### Computed gap between filled and empty levels and maximum shift of a host atom for tellurium vacancies

Listed below are the gap between filled and empty levels and maximum shift of a host atom of 15 tellurium vacancies. All values were calculated with LDA in CP2K 2026.2.

| crystal | crystal structure | defect | gap between filled and empty levels (eV) | max. shift of a host atom (Å) |
|---|---|---|---|---|
| GeSb2Te4 | R3m | Te vacancy (next to 3 Sb), cell of 27 atoms | 0.136 | 0.172 |
| Te | P3_221 | Te vacancy, cell of 26 atoms | 0.000 | 0.176 |
| ScGe2SbTe5 | P3m1 | Te vacancy (next to 6 Ge), cell of 35 atoms | 0.263 | 0.176 |
| Pb4TeSeS2 | C2/m | Te vacancy, cell of 31 atoms | 0.205 | 0.185 |
| GeBiSbTe4 | R3m | Te vacancy (next to 3 Ge and 3 Sb), cell of 27 atoms | 0.113 | 0.199 |
| GeBi3SbTe7 | P3m1 | Te vacancy (site 3 of 7), cell of 35 atoms | 0.196 | 0.260 |
| Ga2Tl2Te3Se | Fmm2 | Te vacancy (site 2 of 2), cell of 31 atoms | 0.124 | 0.397 |
| BiSbTe2S | Cm | Te vacancy (site 1 of 4), cell of 29 atoms | 0.402 | 0.457 |
| Al2TeSe | – | Te vacancy, sheet, cell of 35 atoms | 1.119 | 0.483 |
| PbTe | rock salt | Te vacancy, cell of 31 atoms | 0.049 | 0.490 |
| Ge2TeS | Pm | Te vacancy, cell of 31 atoms | 0.109 | 0.554 |
| GeTe | R3m | Te vacancy, cell of 31 atoms | 0.263 | 0.664 |
| As2Te3 | C2/m | Te vacancy (site 2 of 3), cell of 29 atoms | 0.000 | 0.827 |
| CdTe | wurtzite | Te vacancy, cell of 35 atoms | 1.049 | 1.437 |
| Zn2HgTe2Se | Cm | Te vacancy (next to 1 Hg and 3 Zn), +4.5% biaxial strain in the (10-10) plane, cell of 23 atoms | 0.404 | 3.694 |

The Te vacancy in Zn2HgTe2Se has the largest maximum shift of a host atom in the table (3.694 Å), and the Te vacancy in GeSb2Te4 has the smallest maximum shift of a host atom (0.172 Å). No clear relation between maximum shift of a host atom and gap between filled and empty levels appears in these data. Nearly equal maximum shift of a host atom does not imply similar gap between filled and empty levels: the Te vacancy in Al2TeSe and the Te vacancy in PbTe have 0.483 Å and 0.490 Å, but 1.119 eV and 0.049 eV.